The following table summarises the outward shift of the neighbours and maximum shift of a host atom obtained so far for 15 point defects in crystals that contain aluminium. Every value comes from a calculation with MACE-MPA-0, run in MACE.

| crystal | crystal structure | defect | mean outward shift of neighbours (Å) | max. shift of a host atom (Å) |
|---|---|---|---|---|
| AlCuO2 | P6_3/mmc | Al-on-Cu antisite, cell of 32 atoms | −0.036 | 0.036 |
| TiNbAl5Cu | P4/mmm | Al-on-Ti antisite, cell of 32 atoms | 0.015 | 0.044 |
| Al | hcp | Al vacancy, cell of 35 atoms | −0.033 | 0.044 |
| TiAl8Cu2Rh | P422 | Cu vacancy (site 1 of 2), cell of 23 atoms | −0.052 | 0.056 |
| YScAlN3 | C2/m | Al-on-Sc antisite (site 2 of 2), cell of 36 atoms | −0.066 | 0.070 |
| AlBN2 | R3m | N vacancy (site 1 of 4), cell of 31 atoms | −0.091 | 0.105 |
| Al6Ga | C2/m | Ga vacancy, cell of 34 atoms | −0.057 | 0.163 |
| Y3Sc2AlN6 | P2/m | Y vacancy (site 1 of 2), cell of 23 atoms | 0.142 | 0.182 |
| AlIn3O6 | R3 | In-on-Al antisite, cell of 40 atoms | 0.177 | 0.215 |
| AlGaSbP | P3m1 | Sb-on-P antisite, cell of 36 atoms | 0.218 | 0.316 |
| AlGaCu2O4 | C2/m | O vacancy (next to 3 Al and 1 Cu), +2.4% biaxial strain in the (10-10) plane, cell of 31 atoms | −0.031 | 0.321 |
| ScAl2InN4 | P3m1 | Al vacancy (site 2 of 2), cell of 31 atoms | 0.337 | 0.434 |
| Ba5Al5Pb | P-6m2 | Ba vacancy (14-fold site), cell of 32 atoms | −0.102 | 0.596 |
| Al3InAs4 | P-4m2 | As vacancy (next to 2 Al and 2 In), cell of 31 atoms | −0.394 | 0.642 |
| AlGaInAs3 | Pm | As vacancy (site 2 of 6), cell of 23 atoms | −0.363 | 0.909 |

Knowing the maximum shift of a host atom of a crystal in this table tells us little about its outward shift of the neighbours. Among these crystals, the As vacancy in AlGaInAs3 has the largest maximum shift of a host atom, at 0.909 Å, while the Al-on-Cu antisite in AlCuO2 has the smallest, at 0.036 Å.